Listed below are 11 films with (110) faces. Their minimum direct gap, ionisation energy and electron affinity were calculated in GPAW 26.7.0 with PBE+D3(BJ). The structures used had been relaxed with PBE.

| crystal | crystal structure | film | minimum direct gap (eV) | ionisation energy (eV) | electron affinity (eV) |
|---|---|---|---|---|---|
| HgSe(110) | zinc blende | 11.1 Å | 0.4 | 5.330 | 4.97 |
| SnO2(110) | rutile | 10.2 Å | 0.6 | 7.110 | 6.50 |
| InSb(110) | zinc blende | 9.4 Å | 0.7 | 4.574 | 3.86 |
| InP(110) | zinc blende | 6.3 Å | 1.1 | 5.228 | 4.51 |
| LiZnP(110) | half-Heusler | 14.2 Å | 1.3 | 4.122 | 2.99 |
| CdS(110) | zinc blende | 6.3 Å | 1.7 | 5.905 | 4.18 |
| LiCuH2(110) | I-42d | 7.5 Å | 1.9 | 4.207 | 2.60 |
| BaS(110) | rock salt | 9.1 Å | 2.2 | 3.925 | 1.77 |
| SiS2(110) | I-42d | 6.0 Å | 2.3 | 6.748 | 4.48 |
| SiC(110) | zinc blende | 4.6 Å, H-capped | 2.9 | 5.241 | 2.52 |
| Al2O3(110) | C2/m | 8.6 Å | 3.3 | 6.429 | 3.21 |

Crystals with a larger electron affinity mostly have a smaller minimum direct gap. SiS2(110) and LiZnP(110) go against this. SiS2(110) has the larger electron affinity (4.48 eV against 2.99 eV) but a larger minimum direct gap (2.3 eV against 1.3 eV).

Al2O3(110) tops the table in minimum direct gap with 3.3 eV, and HgSe(110) comes last with 0.4 eV. Despite close electron affinity values of 4.51 eV and 4.48 eV, InP(110) and SiS2(110) differ clearly in minimum direct gap: 1.1 eV and 2.3 eV.